Effective hole mass and effective electron mass of crystals that contain hafnium

Listed here are 15 crystals that contain hafnium with their effective hole mass and effective electron mass, all calculated at the LDA level using SIESTA 5.4.2. Relaxation of the structures had been done with PBE ahead of these runs.

```
crystal,structure,hole mass (mₑ),electron mass (mₑ)
HfTiPb2O6,P4/mmm,0.5,0.3
Hf3Ti3N8,Imm2,0.7,0.4
Zr3HfO8,R-3m,0.7,0.8
HfPbO3,Cm,0.9,1.4
MgHf2ZnO6,Pmc2_1,1.0,0.4
HfPbO3,P4/mbm,1.0,0.3
SrHfO3,P4/mbm,1.2,0.5
Hf3Ge3N8,P-6,1.3,0.3
HfCdO3,Cm,1.5,0.3
ZrHfSiGeO8,I-4,1.5,1.5
ZrHfO4,Pc,1.8,1.9
Hf2SiGeO8,Pmmm,2.1,0.3
HfZnCdGeO6,R3,2.2,0.3
HfCd2GeO6,R3,2.3,0.3
HfSi4Ge2SnO16,C2,3.3,0.8
```

Knowing the effective electron mass of a crystal here says little about its effective hole mass.